Runs with PBE in Quantum ESPRESSO give the minimum direct gaps of 10 crystals of space group P4/mmm shown below. Structure relaxation precedes these calculations and uses PBEsol. Mean atomic masses come from the chemical formulas, not from the calculations.

| crystal | mean atomic mass (u) | minimum direct gap (eV) |
|---|---|---|
| SrZr2SnO6 | 48 | 3.0 |
| YAl2InN4 | 39 | 0.9 |
| Lu2ScAlO6 | 52 | 2.7 |
| Sc2ZrPbO6 | 48 | 1.2 |
| KTlPb2I6 | 142 | 1.4 |
| Li4BN2Cl | 13 | 2.6 |
| NaZr2BiO6 | 51 | 2.5 |
| CaZr2SnO6 | 44 | 2.7 |
| ScPb2SbO6 | 68 | 2.3 |
| BaTi2PbO6 | 54 | 2.0 |

At the top in minimum direct gap stands SrZr2SnO6 with 3.0 eV, at the bottom YAl2InN4 with 0.9 eV. The table shows no consistent connection between mean atomic mass and minimum direct gap. Crystals that contain oxygen (7 in the table) average 2.3 eV in minimum direct gap, against 1.6 eV for the others.